Below are 9 crystals that contain selenium with their mean nearest-neighbour distance and formation energy, all calculated with PBE+rVV10L using VASP.

```json
[
  {"crystal": "HfTiSe4", "structure": "Imma", "mean nearest-neighbour distance (Å)": 2.60, "formation energy (eV/atom)": -1.20},
  {"crystal": "WSeS", "structure": "P-3m1", "mean nearest-neighbour distance (Å)": 2.46, "formation energy (eV/atom)": -0.71},
  {"crystal": "TiMoSe4", "structure": "Imma", "mean nearest-neighbour distance (Å)": 2.56, "formation energy (eV/atom)": -0.71},
  {"crystal": "Cd2TeSe", "structure": "P3m1", "mean nearest-neighbour distance (Å)": 2.71, "formation energy (eV/atom)": -0.46},
  {"crystal": "MoTeSe", "structure": "P-3m1", "mean nearest-neighbour distance (Å)": 2.61, "formation energy (eV/atom)": -0.44},
  {"crystal": "GeBi2Te2Se2", "structure": "R3m", "mean nearest-neighbour distance (Å)": 2.95, "formation energy (eV/atom)": -0.27},
  {"crystal": "Ge2Sb2Se5", "structure": "P-3m1", "mean nearest-neighbour distance (Å)": 2.81, "formation energy (eV/atom)": -0.27},
  {"crystal": "GeSb2Te2Se2", "structure": "R3m", "mean nearest-neighbour distance (Å)": 2.90, "formation energy (eV/atom)": -0.19},
  {"crystal": "SbSe", "structure": "NiAs type", "mean nearest-neighbour distance (Å)": 3.00, "formation energy (eV/atom)": -0.03}
]
```

Crystals with a larger mean nearest-neighbour distance mostly have a higher formation energy. The tendency does not hold for HfTiSe4 against WSeS. With a mean nearest-neighbour distance of 2.60 Å against 2.46 Å, HfTiSe4 still has a formation energy of -1.20 eV/atom, which is lower than the -0.71 eV/atom of WSeS.